Here 8 crystals of space group Pmmm that contain nitrogen are compared by their lattice parameter b, lattice parameter a and Debye temperature, each value calculated with PET-MAD-S 1.6 as implemented in UPET.

| crystal | b (Å) | a (Å) | elastic Debye temperature (K) |
|---|---|---|---|
| Ti4CN3 | 4.2651 | 3.01 | 865.28 |
| Sc3AlN4 | 4.4378 | 3.09 | 942.34 |
| Sc3GaN4 | 4.4724 | 3.13 | 803.02 |
| Sc3InN4 | 4.5396 | 3.21 | 731.33 |
| ScInN2 | 4.5781 | 3.23 | 627.85 |
| YScIn2N4 | 4.7119 | 3.30 | 579.71 |
| Y2ScInN4 | 4.7381 | 3.37 | 608.29 |
| Zr2Pb2N3F3 | 4.2724 | 4.09 | 355.05 |

At the top of the range stands Sc3AlN4, with a Debye temperature of 942.34 K. At the bottom stands Zr2Pb2N3F3, with 355.05 K. If the rows are compared pairwise, the one with the larger lattice parameter a usually has the lower Debye temperature. Compare Sc3AlN4 with Ti4CN3. With 3.09 Å against 3.01 Å, Sc3AlN4 has the larger lattice parameter a, and still its Debye temperature is higher: 942.34 K against 865.28 K. Going down a group for a single element gives the series Sc3AlN4 942.34 K, Sc3GaN4 803.02 K, Sc3InN4 731.33 K, along which the Debye temperature decreases at every step.